We ran PBEsol calculations in Quantum ESPRESSO for 18 films that contain cobalt. The table shows the resulting work function and net spin moment per atom.

| crystal | crystal structure | film | work function (eV) | net moment per atom (μB) |
|---|---|---|---|---|
| CoNi2CuRu(001) | – | 12 Å, Ru at the surface | 5.067 | 0.6 |
| CoNi(11-20) | R-3m | 6.1 Å | 4.567 | 1.3 |
| FeCo6(11-20) | R-3m | 3.7 Å | 4.390 | 2.0 |
| MnCoSi(001) | Pnma | 6.8 Å | 4.384 | 1.2 |
| MnCoNiSi(110) | – | 8 Å, Ni at the surface | 4.835 | 1.1 |
| CoNiPd(11-20) | P3m1 | 3.9 Å | 4.692 | 1.0 |
| Co4SiGe(010) | P2_1/m | 5.6 Å | 4.910 | 0.7 |
| MgFeCoO3(001) | – | 13 Å, Co at the surface | 3.945 | 1.1 |
| FeCoP(001) | Pnma | 12.9 Å | 4.624 | 0.7 |
| Al2CoCu(110) | P4/mmm | 8.0 Å | 4.787 | 0.0 |
| MnCoNi2(110) | F-43m | 5.9 Å | 4.895 | 1.6 |
| Co3Si2(11-20) | P-6m2 | 5.6 Å | 5.078 | 0.4 |
| Co3Au(111) | Cu3Au type | 4.2 Å | 5.246 | 1.4 |
| CoPd(001) | C2/m | 4.4 Å | 5.036 | 1.2 |
| MnCoMoB4(001) | – | 12 Å, Mn at the surface | 4.630 | 0.1 |
| CoCu(11-20) | WC type | 3.7 Å | 4.594 | 0.9 |
| Co2Ni(110) | I4/mmm | 5.2 Å | 4.926 | 1.5 |
| CoPt(110) | P4/mmm | 3.8 Å | 5.292 | 1.3 |

The work function and the net spin moment per atom show no clear relation in this table. MnCoNiSi(110) and Al2CoCu(110) match closely in work function, at 4.835 eV and 4.787 eV. In net spin moment per atom they differ clearly, at 1.1 μB and 0.0 μB.